# Computed density of states near the Fermi level and volume per atom of some crystals of space group Cmmm

The table below lists the density of states near the Fermi level and volume per atom of 9 crystals of space group Cmmm, as calculated with r2SCAN in VASP.

```
crystal    DOS within 0.2 eV of the Fermi level (states/eV per atom)  volume per atom (Å³)
W5Mo                                                           0.431                 15.93
In4Sb3As                                                       0.521                 26.06
HfWO4                                                          0.718                 11.92
ZrHfTi2N4                                                      0.414                 10.80
Al3Rh5                                                         0.534                 13.53
ZrTa2NbN4                                                      0.371                 10.99
GeSnSe4                                                        0.276                 25.79
NbW7                                                           0.371                 16.17
AuPd3                                                          1.418                 15.63
```

The largest volume per atom in the table belongs to In4Sb3As, at 26.06 Å³, and the smallest to ZrHfTi2N4, at 10.80 Å³. In this table, density of states near the Fermi level and volume per atom show no clear relation to each other.